This table holds calculated density of states near the Fermi level and work function for 8 films with (100) faces. The calculations were done in VASP at the RPBE level. Before these calculations, all structures were relaxed with PBEsol.

| crystal | crystal structure | film | DOS within 0.2 eV of the Fermi level (states/eV per atom) | work function (eV) |
|---|---|---|---|---|
| NiPtGe(100) | Pmmn | 7.0 Å | 0.687 | 4.629 |
| NiPtMo(100) | Imm2 | 6.7 Å | 1.093 | 4.559 |
| Mn2RuGe(100) | Ama2 | 4.1 Å | 0.985 | 4.404 |
| TiAl3(100) | I4/mmm | 5.7 Å | 0.833 | 4.283 |
| ZrNiGe2(100) | Pmn2_1 | 5.9 Å | 0.575 | 4.004 |
| TiVSi2(100) | Immm | 6.8 Å | 0.788 | 3.884 |
| TaW(100) | – | 10 Å, Ta at the surface | 1.228 | 3.866 |
| Li2Sn5(100) | P4/mbm | 10.2 Å | 0.501 | 3.689 |

For this set of crystals, the density of states near the Fermi level and the work function appear to vary independently of each other. The 3 crystals that contain nickel have a mean work function of 4.397 eV. For the others, the mean is 4.025 eV.